Extinction coefficient at 589 nm and band gap of crystals of space group Amm2

Calculations with PBEsol in GPAW give the extinction coefficient at 589 nm and band gap shown here. The set holds 8 crystals of space group Amm2.

| crystal | extinction coefficient at 589 nm | band gap (eV) |
|---|---|---|
| Zr2TiTaN2 | 2.7 | 0.00 |
| Zr2HfTiN2 | 2.5 | 0.00 |
| ZnIn2SnSb4 | 1.4 | 0.00 |
| Zn2Cu4GeSnSe8 | 0.8 | 0.00 |
| AlAgTe2 | 0.7 | 0.00 |
| TaTlF8 | 0.0 | 1.68 |
| Ba3SnO4 | 0.0 | 1.48 |
| NbTlF8 | 0.0 | 1.78 |

In most cases, the extinction coefficient at 589 nm is lower when the band gap is larger. This is a tendency, not a law.